Crystals of space group C222 that contain phosphorus compared by volume per atom and lattice parameter c

We calculated the volume per atom and lattice parameter c for 7 crystals of space group C222 that contain phosphorus with PBE in VASP 6.6.1, and the results are listed below. The mean atomic mass only depends on which atoms are in the formula, so it is not part of the calculated results.

| crystal | volume per atom (Å³) | mean atomic mass (u) | c (Å) |
|---|---|---|---|
| In3AsP2 | 27.5 | 80 | 6.037 |
| AlGa2In3As4P2 | 25.5 | 73 | 5.908 |
| In6P5N | 24.4 | 71 | 5.816 |
| Cs2Zn3CrP4 | 24.5 | 64 | 5.744 |
| Cs2Mn3GeP4 | 23.5 | 63 | 5.605 |
| Ga6P5N | 19.1 | 49 | 5.352 |
| Al6P5N | 18.7 | 28 | 5.319 |

Every crystal has the same rank in lattice parameter c as in mean atomic mass. The largest lattice parameter c belongs to In3AsP2 (6.037 Å), and the smallest to Al6P5N (5.319 Å). For Al6P5N 5.319 Å, Ga6P5N 5.352 Å, In6P5N 5.816 Å, where one element moves down its group and the rest stays the same, the lattice parameter c grows from each crystal to the next. One caution: these calculations can't show whether every crystal here can be made. Some are only known on paper.